Volume per atom and density of crystals of three elements

I ran PBE calculations in VASP 6.6.1 for 14 crystals of three elements. The table gives their volume per atom and density. The mean atomic mass column comes straight from the formula, not from any calculation.

```
crystal	structure	mean atomic mass (u)	volume per atom (Å³)	density (g/cm³)
Al4W5Mo7	P1	106.2	15.7	11.20
ZrRu4Si	P6/mmm	87.3	15.3	9.45
NdPb2As3	P6/mmm	130.6	27.1	8.00
GaBiSe2	P4/mmm	109.2	25.8	7.01
In2SnTe2	P4/mmm	120.7	34.0	5.90
Mg2Zn3O	P6/mmm	43.5	16.3	4.43
RuBrCl3	cubic perovskite	57.5	21.9	4.37
Al2NF3	P-3m1	20.8	9.2	3.75
Be2GeN2	P-4m2	23.7	11.1	3.57
CaGa2O2	C2/m	42.3	20.0	3.51
Li2ZnO2	Cm	22.3	11.4	3.25
RbP2O5	P6mm	28.4	14.6	3.23
NaYC	P4/mmm	41.3	23.5	2.91
Sc2GaP3	P6/mmm	42.1	28.6	2.44
```

Crystals with a higher mean atomic mass mostly have a larger volume per atom as well. It is a tendency, not a strict rule. Against this, Al4W5Mo7 has a higher mean atomic mass than Sc2GaP3 (106.2 u against 42.1 u). Its volume per atom, 15.7 Å³, is smaller than that of Sc2GaP3, 28.6 Å³. ZrRu4Si and NaYC also go against the tendency. With 87.3 u against 41.3 u, ZrRu4Si has the higher mean atomic mass. Its volume per atom of 15.3 Å³ is still smaller than the 23.5 Å³ of NaYC. In2SnTe2 comes out with the largest volume per atom, 34.0 Å³. At the other end is Al2NF3, with 9.2 Å³. Split the table by whether the crystals contain gallium. The 3 that do average 24.8 Å³ in volume per atom, the others 18.2 Å³.